## Computed density, volume per atom and elastic constant C11 for a set of crystals of three elements

The table below lists the density, volume per atom and elastic constant C11 of 6 crystals of three elements. All values were calculated with CHGNet 0.3.0+D3(BJ) in the chgnet package.

| crystal | density (g/cm³) | volume per atom (Å³) | C11 (GPa) |
|---|---|---|---|
| BiClO (P4/nmm) | 7.8 | 18.421 | 94.33 |
| Zn2SeS (R3m) | 4.8 | 21.068 | 106.97 |
| Al2SeS (P-3m1) | 3.1 | 21.753 | 92.73 |
| Mg2SeS (R3m) | 2.8 | 23.972 | 48.61 |
| Cd2SeS (R3m) | 5.2 | 26.898 | 52.82 |
| Hg2SeS (R3m) | 7.7 | 27.503 | 68.45 |

The elastic constant C11 ranges from 48.61 GPa for Mg2SeS to 106.97 GPa for Zn2SeS. The elastic constant C11 and the volume per atom mostly move in opposite directions. A crystal with a higher elastic constant C11 usually has a smaller volume per atom.

One exception: Hg2SeS has a higher elastic constant C11 than Mg2SeS (68.45 GPa against 48.61 GPa), while the volume per atom of Hg2SeS is larger (27.503 Å³ against 23.972 Å³). The series Zn2SeS 106.97 GPa, Cd2SeS 52.82 GPa, Hg2SeS 68.45 GPa replaces one element by the next one down its group. The elastic constant C11 does not change in a single direction along it.